Maximum atomic spin moment and gap between filled and empty levels of point defects in crystals that contain lithium

We calculated maximum atomic spin moment and gap between filled and empty levels for 11 point defects in crystals that contain lithium. The method was r2SCAN, and the program was the unnamed code. These calculations start from structures already relaxed with PBEsol.

| crystal | crystal structure | defect | max. spin moment of an atom (μB) | gap between filled and empty levels (eV) |
|---|---|---|---|---|
| Li2V2MnFeO8 | C2/m | O vacancy (next to 1 Li, 1 Mn and 1 V), cell of 41 atoms | 3.95 | 0.506 |
| Li2MnO3 | C2/m | O vacancy (site 2 of 2), cell of 35 atoms | 2.92 | 1.825 |
| Li4Co3OF8 | Cm | Co vacancy (site 1 of 3), cell of 47 atoms | 2.62 | 0.106 |
| LiAl10CuO16 | P2/m | Al vacancy (site 2 of 5), cell of 27 atoms | 1.01 | 0.000 |
| LiAl5O8 | Pmna | Al vacancy (site 3 of 3), cell of 27 atoms | 0.44 | 0.000 |
| NaLiNb2O6 | R3 | Cl-doped, cell of 40 atoms | 0.21 | 0.871 |
| Li5TaO5 | C2/m | Ta interstitial, cell of 34 atoms | 0.20 | 0.186 |
| Li3P | P6_3/mmc | Si-doped, +2% biaxial strain in the (0001) plane, cell of 72 atoms | 0.19 | 0.000 |
| Li7BiO6 | R3 | Cl-doped, cell of 28 atoms | 0.17 | 0.297 |
| NaLiAsPN4 | I-4 | S-doped, cell of 32 atoms | 0.16 | 0.544 |
| LiTa2AgO6 | R3 | Sn-doped, cell of 40 atoms | 0.16 | 0.000 |

In these data, the gap between filled and empty levels does not follow the maximum atomic spin moment in any clear way.